The table below lists the calculated formation energy and volume per atom of 9 crystals of three elements. All values were obtained with PET-OMat-S in UPET.

| crystal | structure | formation energy (eV/atom) | volume per atom (Å³) |
|---|---|---|---|
| TiCo3C | Pm-3m | −0.19 | 10.582 |
| Nb2Si3C5 | R3m | 0.00 | 12.042 |
| Ni6MoSn | Pmm2 | −0.11 | 12.348 |
| Ti2PtMo | Heusler | −0.64 | 15.544 |
| TiTaAl2 | P2/m | −0.14 | 17.040 |
| ZrHfRu2 | Heusler | −0.72 | 17.276 |
| Ni3Sn2Bi2 | Cm | −0.08 | 19.747 |
| In3P2N | Imm2 | −0.07 | 22.489 |
| Al2SbAs | P-4m2 | −0.28 | 26.764 |

The largest volume per atom in the table belongs to Al2SbAs (26.764 Å³), and the smallest belongs to TiCo3C (10.582 Å³). No clear connection between the formation energy and the volume per atom emerges from these values.